This table gives calculated values of the volume per atom, shear modulus and maximum zone-centre phonon frequency without LO shift for 11 crystals that contain sulfur. The calculations were carried out with MACE-MPA-0 in MACE.

| crystal | structure | volume per atom (Å³) | shear modulus (GPa) | max. phonon at Γ, no LO shift (cm⁻¹) |
|---|---|---|---|---|
| Sn4Te2SeS | C2/m | 29.5 | 20 | 143.27 |
| MgCd4Te4S | Cm | 34.0 | 13 | 247.02 |
| InCu3S3 | R-3 | 18.1 | 24 | 265.46 |
| MgMnCd2S4 | Pm | 24.4 | 15 | 297.42 |
| Zn4HgSeS4 | R3m | 22.2 | 26 | 309.94 |
| Li2Pd3Se8S | R-3m | 22.1 | 9 | 329.06 |
| ZrSiS | P4/nmm | 16.8 | 110 | 330.26 |
| RbLuSO | R3m | 21.0 | 36 | 355.94 |
| CsYSO | Pmm2 | 30.8 | 7 | 378.31 |
| CaS2 | Immm | 23.7 | 17 | 444.77 |
| Li2Pd3SN8 | R-3m | 10.5 | 30 | 520.62 |

- A larger volume per atom usually goes together with a lower shear modulus in this table.
- The comparison of Sn4Te2SeS with Li2Pd3Se8S runs against this pattern. Although Sn4Te2SeS has a larger volume per atom (29.5 Å³ versus 22.1 Å³), its shear modulus of 20 GPa is higher than that of Li2Pd3Se8S (9 GPa).
- The values of shear modulus span the interval between CsYSO, at 7 GPa, and ZrSiS, at 110 GPa.